For 11 crystals of space group Pm-3m that contain oxygen, we calculated density and lattice parameter a with PBEsol, using the unnamed code. The results are given in the following table. The mean atomic mass listed in the table is not a calculated result. It follows directly from the chemical formula.

```
crystal	density (g/cm³)	mean atomic mass (u)	a (Å)
TiO	4.848	31.93	4.03
Mg3VO4	4.145	23.48	4.22
Sc3AlO	3.620	35.57	4.34
ZnCd3O4	7.918	58.33	4.61
Ca3SiO	2.701	32.86	4.66
Y3AlO	5.036	61.94	4.67
Ca3SnO	3.890	50.99	4.77
Y3MgO	4.671	61.40	4.78
La3AlO	6.218	91.94	4.97
Sr3GeO	4.674	70.30	5.00
Sr3MgO	3.503	60.63	5.24
```

When the crystals are compared pairwise, the one with the larger lattice parameter a mostly has the higher mean atomic mass too. Not every pair follows the rule. For Sr3MgO the lattice parameter a is 5.24 Å and for Y3AlO it is 4.67 Å, yet the mean atomic mass of Sr3MgO (60.63 u) is lower than that of Y3AlO (61.94 u). The lattice parameter a ranges from 4.03 Å for TiO to 5.24 Å for Sr3MgO. The lattice parameter a is almost equal for Ca3SiO (4.66 Å) and Y3AlO (4.67 Å), whereas the mean atomic mass is 32.86 u for the former and 61.94 u for the latter. The series Sc3AlO 4.34 Å, Y3AlO 4.67 Å, La3AlO 4.97 Å replaces one element by the next one down the same group, and the lattice parameter a increases with every step.